For 15 crystals that contain vanadium, the maximum atomic spin moment and volume per atom were calculated with r2SCAN+D3(BJ) in the unnamed code and are given in the table.

| crystal | structure | max. spin moment of an atom (μB) | volume per atom (Å³) |
|---|---|---|---|
| V2S5 | C2/c | 1.799 | 18.00 |
| YV3O6 | R3 | 1.620 | 10.73 |
| VClO | Pmmn | 1.524 | 16.32 |
| ZrHfNbVO8 | I-4 | 1.489 | 10.69 |
| ZrHfV2Se8 | C2/m | 1.458 | 22.86 |
| VPtSe3S | P3m1 | 1.444 | 20.11 |
| V3GeS8 | Immm | 1.432 | 18.24 |
| VTe2 | P6_3/mmc | 1.263 | 25.91 |
| VSe2 | P6_3/mmc | 1.102 | 20.39 |
| VSnS4 | C2/m | 1.098 | 20.52 |
| VO2 | P4_2/mnm | 0.955 | 9.65 |
| VS2 | P6_3/mmc | 0.952 | 17.46 |
| VW3Se2S6 | P3m1 | 0.887 | 18.45 |
| V3ReS8 | Pmm2 | 0.866 | 17.25 |
| VMoO5 | P4/n | 0.649 | 12.84 |

For these crystals, the maximum atomic spin moment shows no clear dependence on the volume per atom. A maximum atomic spin moment of 1.799 μB is calculated for V2S5, the largest value in the table. The smallest, 0.649 μB, belongs to VMoO5. A similar volume per atom does not imply a similar maximum atomic spin moment: V3GeS8 and VW3Se2S6 have 18.24 Å³ and 18.45 Å³ but 1.432 μB and 0.887 μB.

Whether all of these crystals can be made is not shown by calculations of this kind. Some of them exist only on paper.